This table summarises the formation energy, Fermi velocity and density of states near the Fermi level of 14 crystals of the CsCl type. The values are not measured but were calculated with WC in SIESTA 5.4.2. It should be kept in mind that the mean atomic mass is determined by the formula, not by the calculations.

| crystal | formation energy (eV/atom) | mean Fermi velocity (×10⁵ m/s) | DOS within 0.2 eV of the Fermi level (states/eV per atom) | mean atomic mass (u) |
|---|---|---|---|---|
| TiRh | −0.7511 | 3.547 | 1.4 | 75.4 |
| ZnAu | −0.2509 | 14.981 | 0.2 | 131.2 |
| CoCu | 0.2837 | 3.202 | 0.8 | 61.2 |
| VPt | −0.2447 | 3.017 | 1.7 | 123.0 |
| ZnNi | −0.3091 | 4.605 | 0.6 | 62.0 |
| TaAl | 0.0970 | 4.390 | 1.0 | 104.0 |
| NbW | −0.0510 | 8.259 | 0.6 | 138.4 |
| AlCu | −0.1764 | 9.105 | 0.3 | 45.3 |
| HfSn | −0.1124 | 3.645 | 1.3 | 148.6 |
| NbPt | −0.2867 | 4.545 | 1.5 | 144.0 |
| TaPt | −0.2980 | 4.562 | 1.3 | 188.0 |
| TiMo | −0.0621 | 4.302 | 1.7 | 71.9 |
| NaS | −0.6304 | 5.062 | 0.9 | 27.5 |
| SrTl | −0.5575 | 7.759 | 0.6 | 146.0 |

In these data, knowledge of the formation energy gives little indication of the Fermi velocity. The series VPt −0.2447 eV/atom, NbPt −0.2867 eV/atom, TaPt −0.2980 eV/atom, in which one element descends its group, shows a formation energy that decreases throughout. Within this set, the highest formation energy belongs to CoCu (0.2837 eV/atom), while the lowest formation energy is found for TiRh (−0.7511 eV/atom).